**Crystals of space group Pmm2, calculated formation energy and maximum zone-centre phonon frequency without LO shift**

The table holds formation energy and maximum zone-centre phonon frequency without LO shift for 10 crystals of space group Pmm2. The values come from PBEsol calculations run in VASP.

```
crystal      formation energy (eV/atom)  max. phonon at Γ, no LO shift (cm⁻¹)
Ag3As                            0.0923                                 166.5
Si5Ge3                           0.0095                                 475.7
TaNb3Sb2As2                     -0.4018                                 257.2
ZnSnS2                          -0.4064                                 228.3
ScAgTeS                         -0.9364                                 317.3
CaMgAsCl                        -1.2725                                 332.7
HfTi2VN4                        -1.6746                                 734.8
RbYSO                           -2.0737                                 424.5
HfTi2SiO8                       -3.1148                                 822.2
Sr2HfTiO6                       -3.3646                                 780.9
```

The tendency is clear but not strict: a higher maximum zone-centre phonon frequency without LO shift usually means a lower formation energy. Compare Si5Ge3 with ScAgTeS: maximum zone-centre phonon frequency without LO shift 475.7 cm⁻¹ against 317.3 cm⁻¹, formation energy 0.0095 eV/atom against -0.9364 eV/atom. The maximum zone-centre phonon frequency without LO shift of Si5Ge3 is higher, yet its formation energy is higher. For the 3 crystals that contain oxygen, the mean formation energy is -2.8510 eV/atom, against -0.6557 eV/atom for the others. Of all entries, Ag3As has the highest formation energy, at 0.0923 eV/atom, and Sr2HfTiO6 the lowest, at -3.3646 eV/atom.